# Films with (10-10) faces compared by electron affinity and minimum direct gap

I run PBE0@PBE calculations in GPAW 26.7.0 for 18 films with (10-10) faces, and the table shows the resulting electron affinity and minimum direct gap. For the structures, I rely on relaxations done with PBEsol before the present calculations.

| crystal | crystal structure | film | electron affinity (eV) | minimum direct gap (eV) |
|---|---|---|---|---|
| BeO(10-10) | wurtzite | 9.3 Å | 0.764 | 8.079 |
| BaCl2(10-10) | P-62m | 13.8 Å | 1.377 | 6.849 |
| SiC(10-10) | wurtzite | 8.0 Å, H-capped | 1.350 | 4.908 |
| MgS(10-10) | P6_3mc | 6.9 Å | 2.518 | 4.850 |
| ZnS(10-10) | wurtzite | 6.6 Å | 2.842 | 4.335 |
| AlInO3(10-10) | P6_3/mmc | 8.5 Å | 3.616 | 3.879 |
| SnO2(10-10) | P3_121 | 10.6 Å | 5.837 | 3.573 |
| GaAs(10-10) | wurtzite | 3.5 Å | 2.886 | 3.237 |
| Sr2MgH6(10-10) | P-3m1 | 18.7 Å | 0.698 | 3.150 |
| Ga3AsP2(10-10) | – | 10 Å, As at the surface | 3.162 | 2.556 |
| CdSe(10-10) | – | 15 Å, Se at the surface | 4.125 | 2.475 |
| AlSb(10-10) | wurtzite | 15.0 Å | 3.301 | 2.351 |
| Ga2SbAs(10-10) | – | 8 Å, As at the surface | 3.825 | 2.025 |
| Ga2SbP(10-10) | – | 8 Å, P at the surface | 4.092 | 1.962 |
| Cd4TeSe3(10-10) | – | 15 Å, Te at the surface | 3.951 | 1.962 |
| Ga2InN3(10-10) | – | 8 Å, In at the surface | 3.986 | 1.932 |
| Pb3Te2Se(10-10) | P-3m1 | 15.5 Å | 3.595 | 1.549 |
| InN(10-10) | – | 12 Å, In at the surface | 4.921 | 1.235 |

The minimum direct gap ranges from 1.235 eV for InN(10-10) up to 8.079 eV for BeO(10-10). Crystals with a larger minimum direct gap mostly have a smaller electron affinity, though not without exception. Compare SnO2(10-10) with Pb3Te2Se(10-10). The minimum direct gap is 3.573 eV for SnO2(10-10) and 1.549 eV for Pb3Te2Se(10-10). The electron affinity is 5.837 eV and 3.595 eV. So SnO2(10-10) has the larger minimum direct gap and yet the larger electron affinity. Averaged over the crystals that contain oxygen, 3 in all, the minimum direct gap is 5.177 eV. For the rest it is 3.025 eV.